The table below gives basal-plane Drude plasma energy, basal-plane product of resistivity and mean free path, lattice parameter a and density for 8 crystals with the rutile structure. All values were obtained from PBE calculations carried out in VASP.

<table>
<tr><th>crystal</th><th>basal-plane Drude plasma energy (eV)</th><th>basal-plane product of resistivity and mean free path (×10⁻¹⁶ Ω m²)</th><th>a (Å)</th><th>density (g/cm³)</th></tr>
<tr><td>IrSe2</td><td>4.3</td><td>10.059</td><td>5.6909</td><td>9.1</td></tr>
<tr><td>Zr2N</td><td>3.2</td><td>21.633</td><td>5.4230</td><td>6.7</td></tr>
<tr><td>IrS2</td><td>3.7</td><td>11.396</td><td>5.3731</td><td>7.9</td></tr>
<tr><td>Ti2N</td><td>3.1</td><td>20.374</td><td>4.9544</td><td>4.9</td></tr>
<tr><td>V2N</td><td>4.2</td><td>7.967</td><td>4.7361</td><td>6.0</td></tr>
<tr><td>IrO2</td><td>4.1</td><td>10.930</td><td>4.5388</td><td>11.3</td></tr>
<tr><td>RhO2</td><td>3.7</td><td>10.937</td><td>4.5278</td><td>7.0</td></tr>
<tr><td>RuO2</td><td>3.4</td><td>12.622</td><td>4.5239</td><td>6.9</td></tr>
</table>

A larger basal-plane product of resistivity and mean free path is mostly accompanied by a lower basal-plane Drude plasma energy in this set, though not in every case. An example that departs from the trend is IrSe2. Its basal-plane product of resistivity and mean free path of 10.059 ×10⁻¹⁶ Ω m² lies above the 7.967 ×10⁻¹⁶ Ω m² of V2N, yet its basal-plane Drude plasma energy is higher: 4.3 eV against 4.2 eV. The basal-plane product of resistivity and mean free path ranges from 7.967 ×10⁻¹⁶ Ω m² for V2N to 21.633 ×10⁻¹⁶ Ω m² for Zr2N.